This table holds the band gap and maximum atomic spin moment of 6 crystals of space group F-43m that contain selenium. The numbers come from PBEsol calculations run in Quantum ESPRESSO 7.5.

| crystal | band gap (eV) | max. spin moment of an atom (μB) |
|---|---|---|
| MnAl4HgSe8 | 0.58 | 4.08 |
| MgSc4MnSe8 | 0.52 | 4.07 |
| Al4FeHgSe8 | 0.00 | 3.18 |
| VAl4HgSe8 | 0.00 | 2.25 |
| ZnCr4CuSe8 | 0.00 | 2.69 |
| MgCr4CdSe8 | 0.43 | 2.82 |

Crystals with a larger band gap tend to have a larger maximum atomic spin moment as well. Not all crystals follow it. MgCr4CdSe8 has a larger band gap than Al4FeHgSe8, 0.43 eV versus 0.00 eV. Its maximum atomic spin moment, however, is smaller: 2.82 μB versus 3.18 μB.